## How carbon vacancies differ in maximum shift of a host atom and defect formation energy

Collected below are 15 carbon vacancies and their maximum shift of a host atom and defect formation energy, each value the result of a PBEsol calculation in GPAW 26.7.0.

```
crystal    crystal structure                                                                                         defect  max. shift of a host atom (Å)  defect formation energy (eV)
Ge2PbC3                 P3m1                                                      C vacancy (site 2 of 3), cell of 23 atoms                           0.16                         -2.46
Na4CaCS                P-6m2                                                                    C vacancy, cell of 27 atoms                           0.16                         -0.95
WSiC2                   P3m1                                             C vacancy (next to 1 Si and 3 W), cell of 31 atoms                           0.21                          0.69
Si2GeC                  P3m1                                                      C vacancy (site 1 of 2), cell of 31 atoms                           1.15                          1.07
Si5GeC4                   Cm                                                      C vacancy (site 4 of 4), cell of 29 atoms                           1.26                          1.20
Si5C                    Imm2                                                                    C vacancy, cell of 29 atoms                           0.46                          1.66
TiSi3C4                  R3m                                                      C vacancy (site 1 of 4), cell of 31 atoms                           0.18                          1.98
SnC                    I-4m2                           C vacancy, −1.5% biaxial strain in the (001) plane, cell of 31 atoms                           0.24                          2.01
Si5Ge2C3                  C2                                                      C vacancy (site 1 of 2), cell of 29 atoms                           1.24                          2.15
Si3SnPbC3                  –                                               C vacancy (site 1 of 3), sheet, cell of 31 atoms                           0.21                          2.27
Si7SnC8                   Cm                                                      C vacancy (site 8 of 8), cell of 31 atoms                           0.52                          2.32
Al4C3                   R-3m            C vacancy (6-fold site), −1.5% biaxial strain in the (0001) plane, cell of 27 atoms                           0.03                          2.66
SiC3                     R3m  C vacancy (next to 3 C and 1 Si), −0.75% biaxial strain in the (0001) plane, cell of 27 atoms                           0.38                          2.97
SiC                   P6_3mc                                                      C vacancy (site 2 of 2), cell of 31 atoms                           0.10                          3.33
Si5SnC6                 P3m1                                                      C vacancy (site 3 of 6), cell of 47 atoms                           0.16                          3.72
```

Whatever connection there may be between defect formation energy and maximum shift of a host atom, it does not show up in these numbers.